Listed here are 17 crystals of space group Cm that contain sulfur together with their effective electron mass, band gap and volume per atom, which were obtained from PBE calculations in VASP. No calculation is involved in the mean atomic mass, which follows from the composition given by the formula.

```
crystal         electron mass (mₑ)  mean atomic mass (u)  band gap (eV)  volume per atom (Å³)
Be3HgS4                       0.27                    44           1.83                  17.3
HfSnS3O                       0.40                    68           0.31                  21.5
Hf2Pt2SeS7                    0.44                    88           0.60                  21.8
ScInS3                        0.23                    51           1.11                  22.5
Mg2ZnCdS4                     0.21                    44           2.23                  23.1
Zn3CdHg2S6                    0.09                    75           0.65                  23.3
Pt2Sn2SeS7                    0.45                    78           0.74                  23.4
MnHgS2                        0.15                    80           0.51                  23.9
ZnCdHg2S4                     0.05                    88           0.31                  24.9
CuAg2TeS3I                    0.25                    79           0.73                  25.4
VGaSb4S10                     1.03                    58           0.44                  25.7
Ge6Sn3Te3Se2S4                0.21                    81           0.38                  25.8
Na2Sb2TeS3                    0.22                    64           0.87                  26.2
Cd5HgS6                       0.09                    80           0.74                  26.2
Zn2Cd6Se5S3                   0.09                    81           0.71                  26.8
Mg4Cd2Te3Se2S                 0.18                    75           1.16                  30.6
K6BiSbS8                      0.88                    51           1.25                  31.0
```

For these entries, knowing the volume per atom does not allow the effective electron mass to be judged in any clear way. The 3 crystals that contain antimony have a mean volume per atom of 27.6 Å³, compared with 24.0 Å³ for the rest.